The volume per atom, transverse speed of sound, Young's modulus and Poisson's ratio of 17 crystals of space group Pmm2 were calculated with MACE-MPA-0 in MACE and are listed below.

```
crystal	volume per atom (Å³)	transverse speed of sound (km/s)	Young's modulus (GPa)	Poisson's ratio
Ni2SiGe	12.369	2.735	147	0.3436
AlNiCuRh	12.666	2.663	157	0.3393
Fe3Ni4Pd4Pt	13.298	2.801	218	0.3062
CuRu3	13.377	3.153	298	0.3166
BaSrHfTiO6	13.770	3.561	209	0.2459
SrSn2PbO6	14.108	3.113	179	0.2494
CsRbNa4B2O6	14.730	2.398	52	0.3014
Al2Ni6BiSb	15.189	2.336	118	0.3423
Ba2LaCu2BiO7	15.678	2.563	119	0.2901
Ti2AgPd	16.309	1.743	68	0.4129
TiTaGe2	16.380	2.169	122	0.3640
Si11Ge	20.651	4.341	121	0.2609
GaTlSeO	23.242	1.167	25	0.4060
GaIn3SbAs3	29.729	1.982	55	0.3153
GaInSbAs	29.798	2.028	57	0.2999
RbLaSeO	33.028	1.744	32	0.3209
Mg3CdTe3Se	33.112	1.771	34	0.3416
```

- Of all entries, Mg3CdTe3Se has the largest volume per atom and Ni2SiGe the smallest: 33.112 Å³ and 12.369 Å³.
- Crystals with a higher Young's modulus mostly have a smaller volume per atom.
- Si11Ge and CsRbNa4B2O6 go against this. Si11Ge has the higher Young's modulus (121 GPa against 52 GPa), yet its volume per atom is larger: 20.651 Å³ against 14.730 Å³.
- The tendency fails for CuRu3 and Ni2SiGe too: with 298 GPa against 147 GPa, CuRu3 has the higher Young's modulus, but with 13.377 Å³ against 12.369 Å³, its volume per atom is larger than that of Ni2SiGe.
- Average volume per atom of the 3 crystals that contain selenium: 29.794 Å³. Of the others: 17.004 Å³.